Computed minimum direct gaps for crystals that contain tellurium

The table gives the minimum direct gaps calculated for 16 crystals that contain tellurium. The calculations were performed with FLEUR MaX-R8.1 at the LDA level. The structures used here were obtained from a preceding relaxation with HSE06+D3. The mean atomic mass was obtained from the formula and not from the calculations.

| crystal | mean atomic mass (u) | minimum direct gap (eV) |
|---|---|---|
| Bi2Te3 (R-3m) | 160.15 | 0.316 |
| Bi2Te3 (R3m) | 160.15 | 0.237 |
| Bi2Te2Se (R-3m) | 150.43 | 0.158 |
| Bi2Te2S (R-3m) | 141.04 | 0.232 |
| W2TeSe2S (P3m1) | 114.21 | 0.907 |
| La2Te2S (R-3m) | 113.02 | 1.171 |
| Sb2TeSe2 (R-3m) | 105.81 | 0.423 |
| GaTe (R-3m) | 98.66 | 0.341 |
| As2Te2Se (R-3m) | 96.80 | 0.426 |
| ScSiTe3 (P-31m) | 91.17 | 0.827 |
| As2Te2S (R-3m) | 87.42 | 0.586 |
| P2Te2Se (R-3m) | 79.22 | 0.438 |
| Mg2In2Te2S3 (P-3m1) | 69.96 | 1.317 |
| P2Te2S (R-3m) | 69.84 | 0.668 |
| Mg2Sc2Te2S3 (P-3m1) | 54.43 | 1.784 |
| Mg2Al2Te2S3 (P-3m1) | 50.44 | 2.692 |

Among the crystals considered, Mg2Al2Te2S3 has the largest minimum direct gap, at 2.692 eV, while the smallest minimum direct gap, 0.158 eV, is obtained for Bi2Te2Se. A tendency for the mean atomic mass to be lower in crystals whose minimum direct gap is larger can be seen in the table. Contrary to this tendency, La2Te2S has a larger minimum direct gap than P2Te2Se (1.171 eV against 0.438 eV), while its mean atomic mass is higher (113.02 u against 79.22 u). The 3 crystals that contain magnesium have a mean minimum direct gap of 1.931 eV, compared with 0.518 eV for the others.